Crystals that contain molybdenum: effective hole mass and volume per atom

For this comparison I took 11 crystals that contain molybdenum and calculated their effective hole mass and volume per atom with r2SCAN+D3(BJ), using VASP. Unlike the other values, the mean atomic mass comes straight from the chemical formula.

\begin{tabular}{lrrrr}
\hline
crystal & structure & mean atomic mass (u) & hole mass (mₑ) & volume per atom (Å³) \\
\hline
Mo4Te6SeS & Pm & 105.0 & 1.4 & 23.697 \\
MoTeSe & R3m & 100.8 & 1.1 & 22.761 \\
Mo2TeSe3 & Imm2 & 92.7 & 1.1 & 21.726 \\
Mo2TeSe2S & Pm & 84.9 & 1.0 & 20.991 \\
WMoTeS3 & Cm & 83.9 & 1.0 & 19.880 \\
WMoTeS3 & Pm & 83.9 & 0.9 & 19.983 \\
Mo2Se3S & P-3m1 & 76.8 & 1.0 & 19.788 \\
WMoSeS3 & Cm & 75.8 & 0.7 & 18.574 \\
Mo2TeS3 & Cm & 69.3 & 1.0 & 19.884 \\
W3MoS12 & P4 & 64.5 & 1.6 & 23.818 \\
VReMo2S8 & Imm2 & 57.1 & 0.8 & 17.516 \\
\hline
\end{tabular}

I see a general tendency for the effective hole mass to be larger when the volume per atom is larger. It is a tendency, not a law. The rule does not hold for WMoTeS3 (Pm) compared with Mo2Se3S. Its volume per atom is larger (19.983 Å³ versus 19.788 Å³), but its effective hole mass is smaller (0.9 mₑ versus 1.0 mₑ).